# Defect formation energy and maximum gap near the Fermi level of point defects in crystals that contain sulfur

This table holds the defect formation energy and maximum gap near the Fermi level that I calculated for 10 point defects in crystals that contain sulfur. The calculations were done with PBE in GPAW.

| crystal | crystal structure | defect | defect formation energy (eV) | max. gap near the Fermi level (eV) |
|---|---|---|---|---|
| Al2SeS | Pmn2_1 | Se-on-S antisite, cell of 32 atoms | 0.4 | 1.76 |
| WMoS4 | – | W-on-Mo antisite, sheet, cell of 36 atoms | 0.2 | 1.68 |
| MgCdSeS | R3m | S-on-Se antisite, cell of 28 atoms | -0.3 | 1.61 |
| Mg3Cd3SeS5 | P3m1 | Se-on-S antisite (site 2 of 5), cell of 36 atoms | 0.2 | 1.55 |
| ZrSO | P4/nmm | Zr vacancy, cell of 23 atoms | 10.0 | 1.43 |
| Ga2SeS | – | S vacancy, sheet, cell of 31 atoms | 2.7 | 1.03 |
| Zn4CdSeS4 | R3m | S vacancy (site 1 of 4), cell of 29 atoms | 3.6 | 0.95 |
| CdPb2SeS2 | P3m1 | Se-on-S antisite (next to 3 Cd and 3 Pb), cell of 24 atoms | 0.0 | 0.64 |
| Cd2HgSeS2 | P3m1 | F interstitial, cell of 25 atoms | -1.3 | 0.34 |
| HfTeS | – | S vacancy, sheet, cell of 35 atoms | 3.9 | 0.21 |

The maximum gap near the Fermi level and the defect formation energy do not appear to be related in any clear way here. The defects are neutral, and their energies are for atoms exchanged with the pure elements.